The table lists the lattice parameter a and elastic constant C33 of 13 crystals of space group P3m1 that contain nitrogen. All values were calculated with PET-OMat-S in UPET 0.3.1.

<table>
<tr><th>crystal</th><th>a (Å)</th><th>C33 (GPa)</th></tr>
<tr><td>La2AsN</td><td>4.3022</td><td>113.6</td></tr>
<tr><td>EuSnN2</td><td>3.7659</td><td>106.4</td></tr>
<tr><td>HfTaCrN3</td><td>3.1346</td><td>343.4</td></tr>
<tr><td>Ta2W3MoN6</td><td>3.0114</td><td>538.2</td></tr>
<tr><td>TiTaCrN3</td><td>3.0297</td><td>332.7</td></tr>
<tr><td>AlInSbN</td><td>3.9301</td><td>131.1</td></tr>
<tr><td>AlGa4BN6</td><td>3.1191</td><td>409.8</td></tr>
<tr><td>HfCrN2</td><td>3.3506</td><td>145.6</td></tr>
<tr><td>HfPbSbN</td><td>3.4840</td><td>86.7</td></tr>
<tr><td>AlGaBN3</td><td>2.9944</td><td>530.2</td></tr>
<tr><td>ZrHfVN3</td><td>3.1922</td><td>384.5</td></tr>
<tr><td>HfTiNbN3</td><td>3.1387</td><td>385.3</td></tr>
<tr><td>ZnGeN2</td><td>3.2098</td><td>309.1</td></tr>
</table>

The table shows a trend. Where the elastic constant C33 is higher, the lattice parameter a is mostly smaller. Compare HfTiNbN3 and TiTaCrN3. HfTiNbN3 has the higher elastic constant C33, 385.3 GPa against 332.7 GPa. But its lattice parameter a is larger, 3.1387 Å against 3.0297 Å. Of the crystals listed, 3 contain tantalum. On average their lattice parameter a is 3.0586 Å. The other crystals average 3.4487 Å. Among these crystals, the lattice parameter a of La2AsN is largest, at 4.3022 Å. The lattice parameter a of AlGaBN3 is smallest, at 2.9944 Å.